Calculated density, maximum zone-centre phonon frequency without LO shift and volume per atom of crystals of space group P-6m2

This table contains density, maximum zone-centre phonon frequency without LO shift and volume per atom of 6 crystals of space group P-6m2. The values come from PBE+D3 calculations run in CP2K.

```
crystal	density (g/cm³)	max. phonon at Γ, no LO shift (cm⁻¹)	volume per atom (Å³)
Ba2Ag2AsP	6.1	196.22	27.1
GaInTe2	5.4	275.13	33.9
GaInTeSe	5.3	299.69	30.8
GaBPN	3.3	966.01	15.6
AlBAsN	3.3	953.78	15.8
AlBPN	2.3	1024.51	14.8
```

The maximum zone-centre phonon frequency without LO shift ranges from 196.22 cm⁻¹ for Ba2Ag2AsP to 1024.51 cm⁻¹ for AlBPN. Density and maximum zone-centre phonon frequency without LO shift tend to move in opposite directions here. Crystals with a higher density mostly show a lower maximum zone-centre phonon frequency without LO shift. Mean maximum zone-centre phonon frequency without LO shift: 981.43 cm⁻¹ for the 3 crystals that contain boron, 257.01 cm⁻¹ for the remaining ones.

Limitation: calculations like these say nothing about whether every crystal listed can be made. Several exist only on paper.